Comparison of crystals of space group P4/mmm by maximum zone-centre phonon frequency without LO shift and mean nearest-neighbour distance

We calculated the maximum zone-centre phonon frequency without LO shift and mean nearest-neighbour distance for 8 crystals of space group P4/mmm using r2SCAN in the unnamed plane-wave code, and the results are gathered in the table.

```json
[
  {"crystal": "GaInSe2", "max. phonon at Γ, no LO shift (cm⁻¹)": 154.71, "mean nearest-neighbour distance (Å)": 2.843},
  {"crystal": "GaAuTeSe", "max. phonon at Γ, no LO shift (cm⁻¹)": 183.33, "mean nearest-neighbour distance (Å)": 2.795},
  {"crystal": "NiCu2Ag", "max. phonon at Γ, no LO shift (cm⁻¹)": 240.09, "mean nearest-neighbour distance (Å)": 2.596},
  {"crystal": "Al4Ni3Rh", "max. phonon at Γ, no LO shift (cm⁻¹)": 405.35, "mean nearest-neighbour distance (Å)": 2.489},
  {"crystal": "ZnGa", "max. phonon at Γ, no LO shift (cm⁻¹)": 120.37, "mean nearest-neighbour distance (Å)": 2.487},
  {"crystal": "Ba3ZrSn2O9", "max. phonon at Γ, no LO shift (cm⁻¹)": 713.22, "mean nearest-neighbour distance (Å)": 2.240},
  {"crystal": "ZrMoN2", "max. phonon at Γ, no LO shift (cm⁻¹)": 490.04, "mean nearest-neighbour distance (Å)": 2.222},
  {"crystal": "TiMoN2", "max. phonon at Γ, no LO shift (cm⁻¹)": 513.64, "mean nearest-neighbour distance (Å)": 2.136}
]
```

The largest mean nearest-neighbour distance in the table belongs to GaInSe2, at 2.843 Å. At the other end, TiMoN2 has the smallest mean nearest-neighbour distance, at 2.136 Å. The mean nearest-neighbour distance mostly runs against the maximum zone-centre phonon frequency without LO shift. Crystals whose maximum zone-centre phonon frequency without LO shift is higher generally show a smaller mean nearest-neighbour distance. GaAuTeSe runs against this trend. Its maximum zone-centre phonon frequency without LO shift is higher than that of ZnGa (183.33 cm⁻¹ against 120.37 cm⁻¹), yet its mean nearest-neighbour distance is larger (2.795 Å against 2.487 Å).